Crystals that contain gallium: volume per atom and formation energy

The following table contains calculated volume per atom and formation energy for 10 crystals that contain gallium. The calculations used PBE as implemented in VASP.

| crystal | volume per atom (Å³) | formation energy (eV/atom) |
|---|---|---|
| Tm2Ga9Co2Ru (Cmcm) | 16.02 | -0.48 |
| GaAuSe2 (I-42m) | 33.70 | -0.06 |
| AlGaCu2S4 (I-4) | 18.98 | -0.70 |
| YGaN2 (P-4m2) | 14.95 | -0.79 |
| Al2Ga6P7N (Pm) | 19.55 | -0.41 |
| BaZn2Ga2 (P4/nmm) | 22.73 | -0.33 |
| AlGa2Sb2P (Imm2) | 26.73 | -0.22 |
| AlGaIn2Sb4 (P-42m) | 33.23 | -0.13 |
| GaSb (rock salt) | 24.38 | 0.04 |
| Ga8As7P (Cm) | 23.35 | -0.35 |

GaAuSe2 has the largest volume per atom in the table, 33.70 Å³. The smallest value, 14.95 Å³, belongs to YGaN2. Where the formation energy is higher, the volume per atom is mostly larger too. GaSb and AlGaIn2Sb4 are one exception. GaSb has the higher formation energy of the two, 0.04 eV/atom compared with -0.13 eV/atom, while its volume per atom, 24.38 Å³, is smaller than that of AlGaIn2Sb4, 33.23 Å³. For the 3 crystals that contain antimony, the volume per atom averages 28.11 Å³. The remaining crystals average 21.33 Å³.